Mean nearest-neighbour distance and density of states near the Fermi level of sheets that contain chlorine

What the table holds is the mean nearest-neighbour distance and density of states near the Fermi level of 11 sheets that contain chlorine, and every value comes from a PBEsol calculation run in GPAW.

| crystal | mean nearest-neighbour distance (Å) | DOS within 0.2 eV of the Fermi level (states/eV per atom) |
|---|---|---|
| CuCl2 | 2.2532 | 0.95 |
| HfMoN2Cl2 | 2.2583 | 0.34 |
| IrRuCl6 | 2.3344 | 0.87 |
| FeCuCl4 | 2.3742 | 0.53 |
| FeCl2 | 2.4291 | 0.71 |
| Ti2Br3Cl3 | 2.4331 | 0.45 |
| CuBrCl | 2.4483 | 1.12 |
| Fe2BiCl | 2.4919 | 0.46 |
| TaAsCl | 2.5739 | 0.48 |
| ZrCl | 2.6035 | 0.26 |
| SnCl5 | 2.6084 | 0.75 |

Of all the crystals here, CuBrCl gives the highest density of states near the Fermi level, 1.12 states/eV per atom, and ZrCl the lowest density of states near the Fermi level, 0.26 states/eV per atom. There is no obvious connection in this table between the density of states near the Fermi level of a crystal and its mean nearest-neighbour distance. If we take just the 3 crystals that contain copper, their density of states near the Fermi level averages 0.87 states/eV per atom, against 0.54 states/eV per atom for the other crystals.